### Results for crystals of space group P-4m2 that contain arsenic: Poisson's ratio and band gap

Using the unnamed code with PBEsol, we obtained the Poisson's ratio and band gap of 16 crystals of space group P-4m2 that contain arsenic, listed in the table below.

<table>
<tr><th>crystal</th><th>Poisson's ratio</th><th>band gap (eV)</th></tr>
<tr><td>Ga3AlAs4</td><td>0.2492</td><td>0.74</td></tr>
<tr><td>Ga2SbAs</td><td>0.2495</td><td>0.00</td></tr>
<tr><td>ZrTiCo2As2</td><td>0.2715</td><td>1.13</td></tr>
<tr><td>GaInAsP</td><td>0.2728</td><td>0.38</td></tr>
<tr><td>GaInAs2</td><td>0.2749</td><td>0.00</td></tr>
<tr><td>LiGa3As2Se2</td><td>0.2815</td><td>0.71</td></tr>
<tr><td>GaIn3As2P2</td><td>0.2837</td><td>0.17</td></tr>
<tr><td>Ga3CuAs2Se2</td><td>0.2839</td><td>0.00</td></tr>
<tr><td>LiAl3As2Se2</td><td>0.2924</td><td>1.76</td></tr>
<tr><td>In3AsP2</td><td>0.2931</td><td>0.22</td></tr>
<tr><td>In2AsP</td><td>0.2963</td><td>0.00</td></tr>
<tr><td>Al3CuAs2Se2</td><td>0.3005</td><td>0.92</td></tr>
<tr><td>In2AsN</td><td>0.3402</td><td>0.00</td></tr>
<tr><td>In3AgAs2Se2</td><td>0.3435</td><td>0.00</td></tr>
<tr><td>GaIn3As2N2</td><td>0.3703</td><td>0.00</td></tr>
<tr><td>Sc3AgAs2Se2</td><td>0.4461</td><td>1.01</td></tr>
</table>

Sc3AgAs2Se2 reaches the highest Poisson's ratio in the table (0.4461), while Ga3AlAs4 has the lowest (0.2492). Knowing the band gap of a crystal here says little about its Poisson's ratio.

Measured band gaps are usually larger than those calculated with PBEsol. Whether each of these crystals can actually be made is not settled by such calculations, and some are known only on paper.